## Distance to the site's neighbours and density of states near the Fermi level of vanadium-doped crystals

The table below lists the distance to the site's neighbours and density of states near the Fermi level of 6 vanadium-doped crystals, all calculated with HSEsol in the unnamed code.

| crystal | crystal structure | defect | mean distance to neighbours (Å) | DOS within 0.4 eV of the Fermi level (states/eV per atom) |
|---|---|---|---|---|
| ZrB2 | P6/mmm | V-doped, cell of 24 atoms | 2.459 | 0.140 |
| Ta2GaC | P6_3/mmc | V-doped, cell of 32 atoms | 2.049 | 0.291 |
| Ti2Rh | I4/mmm | V-doped, cell of 27 atoms | 2.835 | 0.327 |
| TiS | NiAs type | V-doped, cell of 36 atoms | 2.412 | 0.372 |
| MoN | WC type | V-doped, cell of 36 atoms | 2.097 | 0.425 |
| Ta15W | Pm-3m | V-doped, cell of 32 atoms | 2.805 | 1.020 |

Of the crystals listed, V-doped Ti2Rh has the largest distance to the site's neighbours, at 2.835 Å, whilst V-doped Ta2GaC has the smallest, at 2.049 Å. Density of states near the Fermi level and distance to the site's neighbours do not appear to be connected in any clear way across these crystals.